## Crystals that contain ruthenium: densities

This table covers 20 crystals that contain ruthenium. Its columns hold the densities, which we obtain from PBE calculations in VASP 6.6.1. The mean atomic mass does not come from the calculations. It follows from the formula.

| crystal | structure | mean atomic mass (u) | density (g/cm³) |
|---|---|---|---|
| TiCoRuSi6 | Imm2 | 41.8 | 4.78 |
| CoNi2RuSi8 | P4/mmm | 41.8 | 5.08 |
| CoNi2RuSi8 | Cmmm | 41.8 | 5.09 |
| LaRuSi3 | I4mm | 64.8 | 5.91 |
| SrRuO3 | cubic perovskite | 47.3 | 6.30 |
| CoIrRuSi6 | I4mm | 57.9 | 6.62 |
| Al8Ni2Cu4IrRu | Immm | 55.0 | 6.98 |
| CoIr2RuSi8 | P2/m | 64.1 | 7.18 |
| RuWO5 | Pmma | 52.1 | 7.42 |
| YAlRu3Si | P6_3/mmc | 74.5 | 7.45 |
| CoNiRuGe6 | C2/m | 72.7 | 7.47 |
| NiRuSiGe | P2_1/m | 65.1 | 7.86 |
| VNiRu2Si2 | Pmc2_1 | 61.3 | 8.03 |
| RuWO4 | Cmmm | 58.2 | 8.69 |
| Al2NiPtRu | I4mm | 81.8 | 9.81 |
| HfRuPb2O6 | Fm-3m | 79.0 | 9.86 |
| Ir3RuO8 | Cmmm | 67.1 | 10.25 |
| CoNiPdRu | Pmmm | 81.3 | 10.40 |
| Hf2Ru5N7 | C2/m | 68.6 | 11.05 |
| NiRu11 | P-6m2 | 97.5 | 11.94 |

Crystals with a higher mean atomic mass mostly have a higher density as well. The tendency fails for LaRuSi3 against RuWO5: the mean atomic mass of LaRuSi3 is higher (64.8 u versus 52.1 u), and still its density is lower (5.91 g/cm³ versus 7.42 g/cm³). Density divides the mean atomic mass by the volume per atom. For LaRuSi3 the volume is 18.2 Å³, for RuWO5 it is 11.7 Å³. This larger volume is why LaRuSi3 is the less dense of the two, even with its heavier atoms. The 9 crystals that contain silicon have a mean density of 6.44 g/cm³, while the others average 9.11 g/cm³. NiRu11 has the highest density in the table, 11.94 g/cm³, and TiCoRuSi6 has the lowest density, 4.78 g/cm³.